Here we compare 6 crystals that contain cobalt. For each one the table gives the density and volume per atom. The values come from PBE calculations in GPAW 26.7.0.

| crystal | structure | density (g/cm³) | volume per atom (Å³) |
|---|---|---|---|
| CoNi3Ge4 | R3 | 8.38 | 13.015 |
| Co3NiSn4 | R3 | 9.28 | 15.892 |
| Al2CoCu | P4/mmm | 5.84 | 12.553 |
| Co2CuAg | P3m1 | 9.20 | 13.059 |
| Co3Pt2W5 | P4/mmm | 17.48 | 14.116 |
| La2HfCoO6 | Fm-3m | 7.68 | 13.224 |

The table shows a trend. The volume per atom is usually larger in crystals whose density is higher. An exception is CoNi3Ge4 against La2HfCoO6: CoNi3Ge4 has the higher density of the two (8.38 g/cm³ against 7.68 g/cm³), yet its volume per atom of 13.015 Å³ is smaller than that of La2HfCoO6 (13.224 Å³). We compute density as mean atomic mass over volume per atom. Mass in u divided by volume in Å³, times 1.6605, gives g/cm³. Al2CoCu shows the lowest density, 5.84 g/cm³. Co3Pt2W5 shows the highest, 17.48 g/cm³.